### Band gaps across crystals that contain beryllium

For 10 crystals that contain beryllium, the table gives the band gaps as calculated with LDA in SIESTA. Before these calculations, the crystal structures are relaxed with PBE. The calculations do not produce the mean atomic mass, which follows from the chemical formula.

| crystal | structure | mean atomic mass (u) | band gap (eV) |
|---|---|---|---|
| BeGeAsP | Pm | 46.9 | 0.000 |
| Be4SiGe3As4P4 | Cm | 44.1 | 0.000 |
| CaBe2Ge2 | P4/nmm | 40.7 | 0.000 |
| K4BeAsP | R3m | 38.8 | 0.820 |
| Be4Si3GeAs4P4 | Cm | 38.5 | 0.000 |
| ZnBe2Al2Ni | Pm | 32.7 | 0.000 |
| BePdF6 | R-3 | 28.7 | 1.224 |
| ZnBeO2 | I-42d | 26.6 | 2.731 |
| KBe2BO3F2 | R32 | 17.1 | 5.827 |
| KBe2BH2O3 | R32 | 13.1 | 4.479 |

In most cases, the crystal with the larger band gap has the lower mean atomic mass. K4BeAsP departs from this trend: its band gap is larger than that of ZnBe2Al2Ni (0.820 eV against 0.000 eV), yet its mean atomic mass is higher (38.8 u against 32.7 u).